### Computed maximum atomic spin moment and density of states near the Fermi level, crystals that contain nickel

The data set covers 9 crystals that contain nickel. Their maximum atomic spin moment and density of states near the Fermi level are computed values, from LDA calculations run in VASP. All structures were relaxed with PBE in an earlier step, and were not relaxed again for these calculations. The column giving mean atomic mass is obtained from each formula and is not an outcome of the calculations.

| crystal | structure | mean atomic mass (u) | max. spin moment of an atom (μB) | DOS within 0.2 eV of the Fermi level (states/eV per atom) |
|---|---|---|---|---|
| Fe2CoNi | P4/mmm | 57 | 2.6 | 1.3 |
| MnFeNi6 | P4/mmm | 58 | 3.2 | 0.9 |
| CoNi2Cu | F-43m | 60 | 1.6 | 1.2 |
| CoNi2Mo | F-43m | 68 | 0.0 | 1.2 |
| Ni3Ru | R-3m | 69 | 0.4 | 1.8 |
| NiCu2Ru | Cm | 72 | 0.0 | 1.3 |
| TiCo3Ni3W | Pmm2 | 73 | 0.0 | 0.7 |
| Ni3Sn | R-3m | 74 | 0.6 | 1.5 |
| NiCuAgPd | Cm | 84 | 0.2 | 0.9 |

Of the crystals listed, TiCo3Ni3W has the lowest density of states near the Fermi level (0.7 states/eV per atom) and Ni3Ru the highest (1.8 states/eV per atom). Sorting by density of states near the Fermi level does not bring the values of maximum atomic spin moment into any recognisable order.